Volume per atom and Poisson's ratio of crystals that contain nitrogen

The volume per atom and Poisson's ratio of 7 crystals that contain nitrogen were computed with PBE in Quantum ESPRESSO. The table collects the results.

```
crystal	volume per atom (Å³)	Poisson's ratio
ScN (zinc blende)	14.6	0.3542
LuYN2 (P4/mmm)	14.0	0.1894
YScN2 (P4/mmm)	13.2	0.1953
Hf4C3N (Pm-3m)	12.4	0.1934
MgGeN2 (P3m1)	12.3	0.2669
YGa3N4 (Pm-3m)	11.5	0.2517
Sc2GaN3 (P-3m1)	10.9	0.2796
```

Of all entries, ScN has the largest volume per atom (14.6 Å³). Sc2GaN3 has the smallest (10.9 Å³). The volume per atom shows no clear trend with the Poisson's ratio.